**Table of band gaps for crystals of space group P3m1 that contain sulfur**

The following table summarises band gaps for 8 crystals of space group P3m1 that contain sulfur. The values were computed in VASP at the rSCAN level. Prior to these calculations, the structures had been relaxed with rev-vdW-DF2. Mean atomic masses were determined from the formulae and are not outputs of the calculations.

| crystal | mean atomic mass (u) | band gap (eV) |
|---|---|---|
| Re2TeSe2S | 115 | 0.0 |
| Mo2TeSe2S | 85 | 0.5 |
| Sn2TeSe2S | 93 | 0.0 |
| Zr2SeS3 | 60 | 0.8 |
| ZrSnS4 | 56 | 1.2 |
| Hf2SeS3 | 89 | 0.9 |
| WSnS4 | 72 | 0.0 |
| W2SeS3 | 90 | 0.0 |

On the whole, the mean atomic mass is lower where the band gap is larger, although the tendency is not strict. An exception is seen for Hf2SeS3 and WSnS4: Hf2SeS3 has the larger band gap of the two (0.9 eV against 0.0 eV), yet its mean atomic mass is higher (89 u against 72 u).